The values below are calculated, not measured. They give the mean nearest-neighbour distances of 9 crystals with the cubic perovskite structure, from PET-MAD-S 1.6 runs in UPET. The mean atomic mass is not a calculated result. It follows from the formula.

| crystal | mean nearest-neighbour distance (Å) | mean atomic mass (u) |
|---|---|---|
| RbZnH3 | 2.124 | 30.77 |
| RbHgBr3 | 3.013 | 105.15 |
| CsHgBr3 | 3.029 | 114.64 |
| BaZrSe3 | 2.845 | 93.09 |
| LiCdF3 | 2.348 | 35.27 |
| KHgBr3 | 3.002 | 95.88 |
| LaInO3 | 2.231 | 60.35 |
| InWO3 | 2.150 | 69.33 |
| NaHgBr3 | 2.987 | 92.66 |

The mean nearest-neighbour distance is largest for CsHgBr3 (3.029 Å) and smallest for RbZnH3 (2.124 Å). The table shows a trend. When the mean atomic mass is higher, the mean nearest-neighbour distance is mostly larger too.

LiCdF3 and InWO3 are a counterexample. With 69.33 u against 35.27 u, InWO3 has the higher mean atomic mass. But its mean nearest-neighbour distance is smaller: 2.150 Å, against 2.348 Å for LiCdF3. In the series NaHgBr3 2.987 Å, KHgBr3 3.002 Å, RbHgBr3 3.013 Å, CsHgBr3 3.029 Å, one element moves down its group. The mean nearest-neighbour distance rises at each step.